**Computed density and volume per atom for crystals that contain calcium**

The table lists the calculated density and volume per atom of 17 crystals that contain calcium. All values were obtained with PET-OMAD-S in UPET 0.3.1.

```
crystal                    density (g/cm³)  volume per atom (Å³)
Sr3Ca4La (Im-3m)                     2.708                  43.1
SrCa5 (C2/m)                         1.889                  42.2
Ca6InAu (C2/m)                       3.506                  32.7
CaAlInTe2S2 (C2)                     3.963                  30.0
Ca4Te3Se (Pm-3m)                     4.344                  29.7
Ca6As2Br3Cl3 (P-4m2)                 3.177                  27.5
CaLi2 (I4/mmm)                       1.104                  27.0
CaZn3Se4 (Amm2)                      4.361                  26.3
CaZn2Sb2 (P-3m1)                     5.575                  24.7
CaPbS2 (R-3m)                        5.335                  24.2
CaBe2Sb2 (P-3m1)                     4.666                  21.5
CaZrO3 (cubic perovskite)            4.335                  13.7
Sr2CaMoO6 (I4/m)                     4.991                  13.5
Ca2Ni6P5 (I4/mmm)                    5.653                  13.3
CaHfO2F2 (R3m)                       6.638                  12.0
SrCa3Zn2W2O12 (P1)                   6.326                  11.8
CaAs2O6 (P-31m)                      4.491                  11.7
```

The densities and volumes per atom in the table are broadly anticorrelated: crystals with a higher density mostly show a smaller volume per atom. This trend is not followed by Ca6InAu and CaLi2. For Ca6InAu, the density is 3.506 g/cm³ and the volume per atom is 32.7 Å³, while for CaLi2 they are 1.104 g/cm³ and 27.0 Å³. Thus the density of Ca6InAu is higher, but its volume per atom is larger. The higher density of Ca6InAu compared with CaLi2, despite its larger volume per atom, is explained by the higher mean atomic mass of Ca6InAu, 69 u against 18 u. Another deviation is observed for CaZn2Sb2 and CaAs2O6. The higher density is obtained for CaZn2Sb2 (5.575 g/cm³, against 4.491 g/cm³ for CaAs2O6), but the volume per atom of CaZn2Sb2, 24.7 Å³, is larger than the value of 11.7 Å³ obtained for CaAs2O6. The larger volume per atom of CaZn2Sb2 is outweighed by the greater mean mass of its atoms, 83 u compared with 32 u for CaAs2O6, so that CaZn2Sb2 is the denser of the two.